### Numerical results for crystals that contain carbon: densities of states near the Fermi level

Calculations with HSE06 in the unnamed code gave the densities of states near the Fermi level of 14 crystals that contain carbon, which the table reports. The geometries had been relaxed with r2SCAN before the present calculations. The mean atomic mass is taken from the formula, not calculated.

| crystal | DOS within 0.2 eV of the Fermi level (states/eV per atom) | mean atomic mass (u) |
|---|---|---|
| NbSi2C3 (P3m1) | 0.36 | 30.85 |
| V2AlC (R3m) | 0.42 | 35.22 |
| NbSiC2 (P6_3mc) | 0.33 | 36.25 |
| ZrV3CN3 (Amm2) | 0.24 | 37.26 |
| Nb2V2CN3 (P3m1) | 0.33 | 42.72 |
| V2GaC (P6_3/mmc) | 0.43 | 45.90 |
| Nb4MoCN4 (P3m1) | 0.19 | 53.56 |
| Nb2Mo2CN3 (P3m1) | 0.22 | 53.97 |
| Nb2AlC (R3m) | 0.32 | 56.20 |
| V2SnC (P6_3/mmc) | 0.44 | 58.15 |
| TiTaAlC (P-6m2) | 0.26 | 66.95 |
| Ta2Nb2CN3 (P3m1) | 0.35 | 75.22 |
| VW2CN2 (Amm2) | 0.30 | 76.44 |
| ZrTa3Al2C2 (P3m1) | 0.28 | 89.01 |

V2SnC shows the highest density of states near the Fermi level in the table, 0.44 states/eV per atom. The lowest density of states near the Fermi level, 0.19 states/eV per atom, belongs to Nb4MoCN4. Ordering the crystals by density of states near the Fermi level gives no recognisable order in the mean atomic mass. The mean density of states near the Fermi level is 0.27 states/eV per atom among the 6 crystals that contain nitrogen and 0.35 states/eV per atom among the others.